Calculations with VASP at the RPBE+D3 level have now been completed for 9 crystals with the zinc-blende structure, and the table gives their minimum direct gap and mean nearest-neighbour distance. Only the mean atomic mass does not come from the calculations, since it follows directly from the formula.

```
crystal  mean atomic mass (u)  minimum direct gap (eV)  mean nearest-neighbour distance (Å)
InP                      72.9                    0.614                                2.574
LiBr                     43.4                    5.316                                2.530
GaAs                     72.3                    0.381                                2.477
ZnSe                     72.2                    1.419                                2.461
CuBr                     71.7                    0.647                                2.446
GaP                      50.3                    1.813                                2.374
AlP                      29.0                    3.359                                2.372
ZnS                      48.7                    2.312                                2.334
GaN                      41.9                    1.654                                1.964
```

Ranked by mean nearest-neighbour distance, InP stands at the top with 2.574 Å and GaN at the bottom with 1.964 Å. Crystals with a higher mean atomic mass mostly have a larger mean nearest-neighbour distance as well, though not in every case. The trend does not hold for CuBr and LiBr. Although CuBr has the higher mean atomic mass (71.7 u against 43.4 u), its mean nearest-neighbour distance is smaller: 2.446 Å against 2.530 Å. Going down the group in GaN 1.964 Å, GaP 2.374 Å, GaAs 2.477 Å, the mean nearest-neighbour distance increases every time.